Below you'll find Poisson's ratio and density of 12 crystals that contain tellurium, as calculated with r2SCAN in GPAW.

\begin{tabular}{lrr}
\hline
crystal & Poisson's ratio & density (g/cm³) \\
\hline
TiOsTe (half-Heusler) & 0.323 & 10.6 \\
HgTe (P3\_121) & 0.204 & 8.5 \\
SnTe (CsCl type) & 0.400 & 7.0 \\
HgZnTe2 (P6\_3mc) & 0.317 & 6.8 \\
Zn2HgTe2Se (I-4m2) & 0.315 & 6.5 \\
CdTe (P6\_422) & 0.322 & 6.4 \\
Zn2HgTe2S (P3m1) & 0.328 & 6.2 \\
NaGa2TlTe4 (I422) & 0.261 & 6.0 \\
ZnCd3Te2SeS (Pm) & 0.342 & 5.5 \\
Cd3TeS2 (P3m1) & 0.362 & 5.2 \\
Li2Ga2TeSe3 (C2) & 0.291 & 4.3 \\
Cs8TeSeS2 (C2/m) & 0.342 & 3.7 \\
\hline
\end{tabular}

For Cs8TeSeS2 the density is 3.7 g/cm³, the lowest in the set, whereas TiOsTe reaches 10.6 g/cm³, the highest. No clear trend links density to Poisson's ratio in this set. The 4 crystals that contain selenium have a mean density of 5.0 g/cm³, the others one of 7.1 g/cm³.